### Crystals that contain rhodium: net spin moments per atom

Calculated values of net spin moments per atom for 10 crystals that contain rhodium follow. Method: PBEsol. Program: GPAW. The mean atomic mass is taken from the formula, not from any calculation. Such calculations leave open whether all of these crystals can be made, and some have never existed beyond paper.

| crystal | net moment per atom (μB) | mean atomic mass (u) |
|---|---|---|
| BaSrRhO4 (I4mm) | 0.1 | 56 |
| Al4CoNi2Rh (P4/mmm) | 0.1 | 48 |
| CeIn3Ag2Rh (P-4m2) | 0.1 | 115 |
| Co5RhW2 (Amm2) | 0.2 | 96 |
| AgRh (P4/mmm) | 0.3 | 105 |
| CuRh (CsCl type) | 0.4 | 83 |
| CoRh (Amm2) | 1.0 | 81 |
| CoRh (P2/m) | 1.0 | 81 |
| Co4Rh (Immm) | 1.5 | 68 |
| Co7Rh (Amm2) | 1.5 | 64 |

Across these crystals, mean atomic mass and net spin moment per atom vary without a clear connection. The 6 crystals that contain cobalt have a mean net spin moment per atom of 0.9 μB, the others one of 0.2 μB.